**Minimum direct gap and effective electron mass computed for crystals that contain germanium**

Calculations with MS2 in GPAW give the minimum direct gap and effective electron mass of the 8 crystals that contain germanium shown in the table. These calculations start from structures relaxed with r2SCAN. The mean atomic mass follows from the formula alone and is not computed.

| crystal | mean atomic mass (u) | minimum direct gap (eV) | electron mass (mₑ) |
|---|---|---|---|
| ZrSi2GeO8 (C2) | 29.00 | 5.07 | 0.62 |
| Si2GeCO8 (C2) | 22.40 | 5.26 | 0.59 |
| Si2GeSnO8 (C2) | 31.29 | 3.90 | 0.59 |
| Mg2TiGeO6 (Cc) | 26.51 | 4.19 | 0.51 |
| ZrSi2GeO8 (Imm2) | 29.00 | 3.15 | 0.41 |
| Mg2HfGeO6 (Cc) | 39.57 | 3.61 | 0.41 |
| Ge7C5 (R3) | 47.37 | 0.92 | 0.33 |
| Si2GeSnO8 (Imm2) | 31.29 | 3.15 | 0.30 |

At one end of the effective electron mass range stands ZrSi2GeO8 (C2) with 0.62 mₑ. At the other end stands Si2GeSnO8 (Imm2) with 0.30 mₑ. The minimum direct gap and the effective electron mass tend to rise together: where the minimum direct gap is larger, the effective electron mass is usually larger too. The trend does not hold for every pair. Si2GeCO8 has the larger minimum direct gap (5.26 eV against 5.07 eV), yet its effective electron mass is smaller than that of ZrSi2GeO8 (C2) (0.59 mₑ against 0.62 mₑ).